**Values of mean nearest-neighbour distance, minimum direct gap and ionisation energy obtained for films that contain titanium**

The table below lists the mean nearest-neighbour distance, minimum direct gap and ionisation energy of 8 films that contain titanium, as calculated with r2SCAN in VASP.

\begin{tabular}{lrrrrr}
\hline
crystal & crystal structure & film & mean nearest-neighbour distance (Å) & minimum direct gap (eV) & ionisation energy (eV) \\
\hline
HfTiO4(001) & C2/m & 6.5 Å & 1.893 & 3.874 & 6.977 \\
TiCoBi(110) & half-Heusler & 4.2 Å & 2.292 & 0.526 & 4.198 \\
ZrTiO4(010) & P2\_1/m & 7.7 Å & 1.862 & 4.233 & 7.695 \\
Sr2ZrTiO6(100) & I4/m & 11.2 Å & 2.054 & 3.449 & 6.350 \\
TiRuTe(110) & half-Heusler & 4.3 Å & 2.381 & 0.449 & 4.074 \\
TiCoSb(110) & half-Heusler & 12.5 Å & 2.448 & 0.387 & 4.418 \\
Li2TiO3(010) & C2/c & 4.3 Å & 1.901 & 2.631 & 6.315 \\
HfTiS4(010) & Cmmm & 16.8 Å & 2.379 & 0.370 & 6.451 \\
\hline
\end{tabular}

The table showed a tendency for the mean nearest-neighbour distance to be smaller in crystals where the minimum direct gap was larger. This tendency did not hold for Sr2ZrTiO6(100) and Li2TiO3(010). Although Sr2ZrTiO6(100) had the larger minimum direct gap (3.449 eV against 2.631 eV), its mean nearest-neighbour distance of 2.054 Å was larger than the 1.901 Å of Li2TiO3(010).